The table below lists minimum direct gaps for 11 crystals that contain silicon, calculated with HSE03 in VASP. The crystal structures had been relaxed with PBE before these calculations. The mean atomic mass column comes from the formulas, not from the calculations.

```
crystal	minimum direct gap (eV)	mean atomic mass (u)
WSi2 (P6_422)	1.0	80.0
HfSiC2 (P6_3mc)	1.6	57.6
SiGe (P3m1)	1.5	50.4
HfSiO4 (C2)	6.0	45.1
HfSiO4 (Cmmm)	3.2	45.1
Si5Sn (P31m)	0.9	43.2
SnSiO4 (Cmmm)	3.3	35.1
SnSiO4 (P6_3mc)	4.3	35.1
Si2GeSnO8 (Cmmm)	3.8	31.3
ZrSiO4 (C2)	6.1	30.6
TiSiO4 (C2)	5.2	23.3
```

Crystals with a higher mean atomic mass tend to have a smaller minimum direct gap, though not in every case. For HfSiC2 and Si5Sn the order is different: HfSiC2 has the higher mean atomic mass (57.6 u versus 43.2 u), while its minimum direct gap (1.6 eV) is larger than that of Si5Sn (0.9 eV). Down the group the minimum direct gap neither rises nor falls all the way: TiSiO4 5.2 eV, ZrSiO4 6.1 eV, HfSiO4 (C2) 6.0 eV.